### Volume per atom, minimum optical phonon frequency and maximum zone-centre phonon frequency without LO shift of crystals of three elements

Below are 13 crystals of three elements with their volume per atom, minimum optical phonon frequency and maximum zone-centre phonon frequency without LO shift. All values were calculated with PBE using Quantum ESPRESSO.

\begin{tabular}{lrrr}
\hline
crystal & volume per atom (Å³) & min. optical phonon at Γ (cm⁻¹) & max. phonon at Γ, no LO shift (cm⁻¹) \\
\hline
Pb2TeSe (P3m1) & 40.94 & 30 & 114.38 \\
KTlCl2 (P-3m1) & 33.48 & 34 & 149.69 \\
Cd2SeS (P3m1) & 27.98 & 38 & 246.69 \\
MgHgS2 (P3m1) & 25.00 & 46 & 310.43 \\
LuTaO4 (I-4m2) & 14.20 & 35 & 685.08 \\
AgNO3 (R3m) & 13.39 & -162 & 1270.11 \\
ZnPtF6 (R-3) & 13.26 & 122 & 583.00 \\
NbAlCo2 (P4/mmm) & 12.85 & 162 & 335.65 \\
TiSiC2 (R3m) & 11.84 & 170 & 739.97 \\
TiSi2C3 (P6\_3mc) & 11.37 & 58 & 843.65 \\
Mg2ZnO3 (Immm) & 9.80 & 146 & 474.04 \\
Ti3CN2 (P-3m1) & 9.78 & 168 & 642.80 \\
MgSiO3 (R-3) & 9.06 & 274 & 761.81 \\
\hline
\end{tabular}

The largest volume per atom belongs to Pb2TeSe and the smallest volume per atom to MgSiO3. Where the minimum optical phonon frequency is higher, the volume per atom is mostly smaller. Compare Cd2SeS with AgNO3: the minimum optical phonon frequency is 38 cm⁻¹ against −162 cm⁻¹, so higher for Cd2SeS, while the volume per atom of Cd2SeS is larger, 27.98 Å³ against 13.39 Å³. NbAlCo2 relative to TiSi2C3 is a further case. Its minimum optical phonon frequency is higher (162 cm⁻¹ and 58 cm⁻¹ respectively), whereas its volume per atom is larger (12.85 Å³ and 11.37 Å³ respectively). The mean volume per atom is 10.76 Å³ over the 3 crystals that contain silicon and 20.07 Å³ over the remainder.

Phonon frequencies listed as negative are imaginary. Where they occur, the structure is not stable in this form.